Density, maximum zone-centre phonon frequency without LO shift and minimum optical phonon frequency for crystals of space group I-43d

The table lists 6 crystals of space group I-43d with their density, maximum zone-centre phonon frequency without LO shift and minimum optical phonon frequency. All values were calculated with PBE in CP2K.

| crystal | density (g/cm³) | max. phonon at Γ, no LO shift (cm⁻¹) | min. optical phonon at Γ (cm⁻¹) |
|---|---|---|---|
| Sr4P3 | 3.626 | 223 | 62.2 |
| Sr4As3 | 4.372 | 146 | 56.9 |
| Sr4Sn3 | 4.389 | 111 | 33.0 |
| Si3Sb4 | 4.886 | 316 | 39.1 |
| Sr4Pb3 | 5.740 | 106 | 23.0 |
| Sn3N4 | 6.332 | 650 | 78.3 |

The largest value of the density is 6.332 g/cm³, for Sn3N4. The smallest is 3.626 g/cm³, for Sr4P3. In this table, the maximum zone-centre phonon frequency without LO shift does not follow the density in any clear way.